# Results for crystals that contain gallium: elastic constant C33, lattice thermal conductivity at 300 K and elastic constant C44

The table lists the elastic constant C33, lattice thermal conductivity at 300 K and elastic constant C44 of 8 crystals that contain gallium, calculated with PET-MAD-S 1.6 in UPET. Not every crystal here is known to be makeable. Some exist only on paper, and calculations of this kind do not settle the question.

```
crystal,C33 (GPa),lattice thermal conductivity at 300 K (W/(m K)),C44 (GPa)
GaIn2As2P (I-4m2),88.8,22.4,41.7
Ga2InP3 (P3m1),153.5,37.8,36.8
GaAgSe2 (I-42d),60.5,1.0,22.0
GaAlAs2 (P3m1),146.7,31.7,32.5
AlGa2InSb4 (P3m1),100.4,14.3,21.1
Al2GaAs2P (I-4m2),106.7,35.5,54.8
Ga2InBi2As (I-4m2),64.5,4.8,31.4
Al3GaInAs5 (R3m),131.3,24.1,32.2
```

There is a positive tendency: where the elastic constant C33 is higher, the lattice thermal conductivity at 300 K is usually higher. Compare GaAlAs2 and Al2GaAs2P: the elastic constant C33 is 146.7 GPa for GaAlAs2 and 106.7 GPa for Al2GaAs2P, so GaAlAs2 has the higher elastic constant C33. Its lattice thermal conductivity at 300 K is nevertheless lower, at 31.7 W/(m K) against 35.5 W/(m K).